Density and volume per atom for a set of crystals that contain silicon

Calculations with PET-OMat-S in UPET 0.3.1 provided the density and volume per atom of 13 crystals that contain silicon, which are summarized in the table below. The mean atomic mass requires no calculation of the crystal. It is obtained from the formula alone.

```json
[
  {"crystal": "Ba2SiGe3", "structure": "C222_1", "mean atomic mass (u)": 86.8, "density (g/cm³)": 5.1, "volume per atom (Å³)": 28.2},
  {"crystal": "SiGeSnS6", "structure": "Cc", "mean atomic mass (u)": 45.8, "density (g/cm³)": 2.9, "volume per atom (Å³)": 25.8},
  {"crystal": "Si4Sn", "structure": "Imma", "mean atomic mass (u)": 46.2, "density (g/cm³)": 3.3, "volume per atom (Å³)": 23.1},
  {"crystal": "Si6Ge7Sn", "structure": "R3", "mean atomic mass (u)": 56.8, "density (g/cm³)": 4.1, "volume per atom (Å³)": 22.9},
  {"crystal": "Si6GeSn", "structure": "P1", "mean atomic mass (u)": 45.0, "density (g/cm³)": 3.3, "volume per atom (Å³)": 22.4},
  {"crystal": "MgHf11Si8", "structure": "P4/m", "mean atomic mass (u)": 110.6, "density (g/cm³)": 10.2, "volume per atom (Å³)": 18.0},
  {"crystal": "ZrPdSi2", "structure": "P4/mmm", "mean atomic mass (u)": 63.5, "density (g/cm³)": 6.6, "volume per atom (Å³)": 15.9},
  {"crystal": "TaSiGe", "structure": "P3_212", "mean atomic mass (u)": 93.9, "density (g/cm³)": 10.0, "volume per atom (Å³)": 15.6},
  {"crystal": "RuSi", "structure": "rock salt", "mean atomic mass (u)": 64.6, "density (g/cm³)": 7.3, "volume per atom (Å³)": 14.6},
  {"crystal": "ZrTiVSi6", "structure": "P2", "mean atomic mass (u)": 39.8, "density (g/cm³)": 4.5, "volume per atom (Å³)": 14.6},
  {"crystal": "CoMoSi2", "structure": "P4/mmm", "mean atomic mass (u)": 52.8, "density (g/cm³)": 7.0, "volume per atom (Å³)": 12.5},
  {"crystal": "SiGeN2", "structure": "I-42d", "mean atomic mass (u)": 32.2, "density (g/cm³)": 4.3, "volume per atom (Å³)": 12.3},
  {"crystal": "MnFeCoSi", "structure": "F-43m", "mean atomic mass (u)": 49.5, "density (g/cm³)": 7.5, "volume per atom (Å³)": 11.0}
]
```

There is a general tendency for the mean atomic mass to be higher in crystals whose density is higher. Against this trend, MnFeCoSi has a higher density than Ba2SiGe3 (7.5 g/cm³ versus 5.1 g/cm³), and still the mean atomic mass of MnFeCoSi is lower: 49.5 u against 86.8 u.

Although the atoms of Ba2SiGe3 are heavier than those of MnFeCoSi, Ba2SiGe3 is the less dense of the two. This follows from the volume per atom, which is 28.2 Å³ for Ba2SiGe3 and 11.0 Å³ for MnFeCoSi. Since density is mean atomic mass over volume per atom, the larger volume outweighs the heavier atoms. A further exception appears for ZrTiVSi6 and Si4Sn. Here ZrTiVSi6 has a higher density, 4.5 g/cm³ compared with 3.3 g/cm³, but a mean atomic mass that is lower, 39.8 u compared with 46.2 u. The lower density of Si4Sn comes entirely from the room its atoms occupy. Its volume per atom is 23.1 Å³, whereas that of ZrTiVSi6 is 14.6 Å³, and this more than offsets the heavier atoms of Si4Sn, because density is mean atomic mass divided by volume per atom. The density ranges from 2.9 g/cm³ for SiGeSnS6 to 10.2 g/cm³ for MgHf11Si8. Among the entries, 4 contain tin. Their mean density is 3.4 g/cm³, compared with 6.9 g/cm³ for the rest.